**Calculated outward shift of the neighbours and maximum shift of a host atom for a set of germanium vacancies in crystals that contain germanium**

Listed below are 9 germanium vacancies in crystals that contain germanium together with their outward shift of the neighbours and maximum shift of a host atom. These quantities were computed with PET-OMat-S, and the calculations were run in UPET.

\begin{tabular}{lrrrr}
\hline
crystal & crystal structure & defect & mean outward shift of neighbours (Å) & max. shift of a host atom (Å) \\
\hline
Ge3N4 & I-43d & Ge vacancy, cell of 27 atoms & 0.05 & 0.144 \\
Si7Ge & R3m & Ge vacancy, cell of 31 atoms & -0.17 & 0.234 \\
Si5Ge3 & R3m & Ge vacancy (site 2 of 3), cell of 31 atoms & -0.18 & 0.184 \\
GeSb2Te4 & – & Ge vacancy, sheet, cell of 27 atoms & -0.21 & 0.276 \\
Si7Ge5 & R3 & Ge vacancy (site 2 of 5), cell of 23 atoms & -0.27 & 0.302 \\
Si2Ge3 & R-3m & Ge vacancy (next to 4 Si), cell of 29 atoms & -0.31 & 0.626 \\
SiGe4 & C2/m & Ge vacancy (site 4 of 4), cell of 29 atoms & -0.32 & 0.355 \\
SiGeSn2 & P3m1 & Ge vacancy (next to 4 Sn), cell of 31 atoms & -0.47 & 0.539 \\
Si4Ge5Sn & R3m & Ge vacancy (site 3 of 5), cell of 29 atoms & -0.53 & 2.169 \\
\hline
\end{tabular}

The table shows a tendency for the outward shift of the neighbours to decrease as the maximum shift of a host atom increases, such that crystals with a larger maximum shift of a host atom mostly have a smaller outward shift of the neighbours. One deviation concerns the Ge vacancy in Si7Ge and the Ge vacancy in Si5Ge3. The maximum shift of a host atom is larger for the Ge vacancy in Si7Ge, at 0.234 Å against 0.184 Å, but the outward shift of the neighbours of the Ge vacancy in Si7Ge, -0.17 Å, is larger than that of the Ge vacancy in Si5Ge3, -0.18 Å. The outward shift of the neighbours ranges from -0.53 Å for the Ge vacancy in Si4Ge5Sn to 0.05 Å for the Ge vacancy in Ge3N4.